For 15 films that contain silicon, the ionisation energy, electron affinity and band gap were computed at the HSE06@PBE level with GPAW 26.7.0. The table gives the results. The crystal structures had been relaxed with PBEsol before these calculations.

\begin{tabular}{lrrrrr}
\hline
crystal & crystal structure & film & ionisation energy (eV) & electron affinity (eV) & band gap (eV) \\
\hline
SiC(11-20) & wurtzite & 7.7 Å, H-capped & 5.789 & 1.74 & 4.0 \\
SiO2(100) & I4\_1/amd & 5.3 Å & 8.226 & 2.28 & 5.9 \\
GeSiC2(11-20) & R3m & 9.5 Å, H-capped & 5.354 & 2.30 & 3.1 \\
SiGe2(11-20) & P3m1 & 4.0 Å, H-capped & 5.361 & 2.56 & 2.8 \\
ZrSiO4(110) & I4\_1/amd & 7.0 Å & 9.059 & 2.84 & 6.2 \\
HfSiC2(11-20) & P3m1 & 8.2 Å & 4.015 & 2.87 & 1.1 \\
MgSiO3(100) & – & 10 Å, Si at the surface & 7.892 & 2.88 & 5.0 \\
SiGe(11-20) & R-3m & 5.9 Å, H-capped & 5.089 & 2.96 & 2.1 \\
SiGeN2O(100) & P2\_1 & 19.2 Å & 7.783 & 3.32 & 4.5 \\
Si3Ge(11-20) & R3m & 11.6 Å, H-capped & 4.915 & 3.37 & 1.5 \\
Si5Sn(010) & Imm2 & 11.9 Å, H-capped & 4.621 & 3.39 & 1.2 \\
ZnSiN2(11-20) & P3m1 & 7.6 Å & 6.201 & 3.67 & 2.5 \\
LaNbSi2O8(100) & I-4m2 & 10.3 Å & 8.107 & 3.71 & 4.4 \\
Ga2SiGeO7(010) & Cm & 4.1 Å & 7.693 & 4.22 & 3.5 \\
ZnSiO3(100) & C2/m & 17.6 Å & 7.742 & 4.41 & 3.3 \\
\hline
\end{tabular}

The table shows a tendency for the band gap to rise along with the ionisation energy. Compare ZnSiN2(11-20) and GeSiC2(11-20): the ionisation energy is 6.201 eV for ZnSiN2(11-20) and 5.354 eV for GeSiC2(11-20), while the band gap is 2.5 eV and 3.1 eV. Against the tendency, the band gap of ZnSiN2(11-20) is smaller.